**Data on point defects in crystals that contain lanthanum: maximum gap near the Fermi level and defect formation energy**

Listed here are 15 point defects in crystals that contain lanthanum with their maximum gap near the Fermi level and defect formation energy. All values were calculated with r2SCAN in the unnamed plane-wave code.

```
crystal    crystal structure                                      defect  max. gap near the Fermi level (eV)  defect formation energy (eV)
LaBiTeO2                I4mm         Bi-on-La antisite, cell of 25 atoms                                 1.1                         5.777
LaYO3                    R32          La-on-Y antisite, cell of 40 atoms                                 4.4                         0.494
LaCl3                 P6_3/m                Cl vacancy, cell of 23 atoms                                 3.9                         0.472
Ba2LaNbO6               I4/m         Ba-on-La antisite, cell of 40 atoms                                 3.6                         5.024
LaGaSe2O              Pca2_1           Li interstitial, cell of 41 atoms                                 1.3                        -0.240
La2O3                  P-3m1                La vacancy, cell of 29 atoms                                 4.3                         4.389
LaYGeO5                   Pc  Ge vacancy (site 1 of 2), cell of 31 atoms                                 2.4                         9.638
LaBi2ClO4             P4/mmm           Cl interstitial, cell of 33 atoms                                 1.4                         2.701
La4MgS6O              P6_3mc   S vacancy (3-fold site), cell of 23 atoms                                 2.0                         4.570
Ba2LaTaO6                R-3                 O vacancy, cell of 29 atoms                                 3.0                         6.769
LiLa2FeO6                R-3         Fe-on-La antisite, cell of 40 atoms                                 1.3                         7.762
LaYAl2O6                 R32                Al vacancy, cell of 39 atoms                                 4.4                        12.840
LaTaSi2O8              I-4m2  Si vacancy (site 2 of 2), cell of 47 atoms                                 2.6                         8.951
LaLuY2O6                P3m1           Lu interstitial, cell of 31 atoms                                 3.1                         4.450
LaY3O6                  P3m1            O interstitial, cell of 31 atoms                                 4.3                         0.599
```

Sorting the entries by defect formation energy gives no recognizable pattern in the maximum gap near the Fermi level.